The values in the table are not measured but calculated: band gap, mean nearest-neighbour distance and Poisson's ratio for 10 crystals of three elements, obtained with PBE in Quantum ESPRESSO.

| crystal | structure | band gap (eV) | mean nearest-neighbour distance (Å) | Poisson's ratio |
|---|---|---|---|---|
| ScAuGe | half-Heusler | 0.303 | 2.72 | 0.319 |
| ZnCd3O4 | P-43m | 0.000 | 2.09 | 0.399 |
| Rb8SeS3 | Pm-3m | 1.899 | 3.41 | 0.293 |
| Pb4Te3Se | Pm-3m | 0.170 | 3.24 | 0.249 |
| ZrPtGe | half-Heusler | 1.192 | 2.68 | 0.319 |
| CsPbF3 | cubic perovskite | 2.989 | 2.65 | 0.315 |
| Sc2CdO4 | spinel | 2.774 | 2.14 | 0.324 |
| TaNbAl6 | Cmmm | 0.000 | 2.72 | 0.182 |
| ZrCdO3 | R32 | 2.379 | 2.14 | 0.370 |
| CdAl2O4 | spinel | 2.650 | 1.99 | 0.328 |

On the whole, the Poisson's ratio decreases as the mean nearest-neighbour distance increases. A case that runs against it is Rb8SeS3, whose mean nearest-neighbour distance of 3.41 Å exceeds the 2.72 Å of TaNbAl6, while its Poisson's ratio of 0.293 is higher than the value for TaNbAl6, 0.182. The Poisson's ratio ranges from 0.182 for TaNbAl6 up to 0.399 for ZnCd3O4. Look at ZrPtGe (mean nearest-neighbour distance 2.68 Å, Poisson's ratio 0.319) and TaNbAl6 (mean nearest-neighbour distance 2.72 Å, Poisson's ratio 0.182): close in the one, clearly apart in the other.